Calculated density of states near the Fermi level, distance to the site's neighbours and change in volume per atom of titanium-doped crystals

For 10 titanium-doped crystals, the density of states near the Fermi level, distance to the site's neighbours and change in volume per atom were calculated with PBE using the unnamed code, and the results are collected in the table below.

| crystal | crystal structure | defect | DOS within 0.4 eV of the Fermi level (states/eV per atom) | mean distance to neighbours (Å) | change in volume (%) |
|---|---|---|---|---|---|
| Hf5N5O2 | C2/m | Ti-doped, cell of 36 atoms | 0.1 | 2.13 | -1.11 |
| Hf8C5 | R-3m | Ti-doped, cell of 26 atoms | 0.4 | 2.17 | -0.89 |
| TaMoCN | P3m1 | Ti-doped, cell of 32 atoms | 0.4 | 2.24 | -0.55 |
| Nb5C2N3 | Cm | Ti-doped, cell of 30 atoms | 0.5 | 2.24 | -0.52 |
| Ta3CN2 | Amm2 | Ti-doped, cell of 36 atoms | 0.3 | 2.18 | -0.41 |
| W2B | I4/mcm | Ti-doped, −2% biaxial strain in the (001) plane, cell of 24 atoms | 0.5 | 2.75 | -0.29 |
| W | bcc | Ti-doped, cell of 32 atoms | 0.4 | 2.76 | -0.10 |
| ReB2 | P6_3/mmc | Ti-doped, cell of 24 atoms | 0.2 | 2.28 | 0.38 |
| NbCr2 | cubic Laves | Ti-doped, cell of 24 atoms | 0.9 | 2.53 | 1.37 |
| NiSi | Pnma | Ti-doped, cell of 32 atoms | 0.4 | 2.59 | 2.35 |

As a rule, though not in every case, the distance to the site's neighbours is larger where the change in volume per atom is larger. For Ti-doped ReB2 and Ti-doped W2B the pattern is reversed: Ti-doped ReB2 has the larger change in volume per atom (0.38 % vs -0.29 %) but the smaller distance to the site's neighbours (2.28 Å vs 2.75 Å). Ti-doped NbCr2 and Ti-doped W provide a further counter-example. The change in volume per atom is larger for Ti-doped NbCr2 than for Ti-doped W, at 1.37 % and -0.10 % respectively, whereas the distance to the site's neighbours of Ti-doped NbCr2 (2.53 Å) is smaller than that of Ti-doped W (2.76 Å). The 4 crystals that contain nitrogen have a mean change in volume per atom of -0.65 %, compared with 0.47 % for the rest. Ti-doped NiSi tops the table for change in volume per atom with 2.35 %, while Ti-doped Hf5N5O2 comes last with -1.11 %.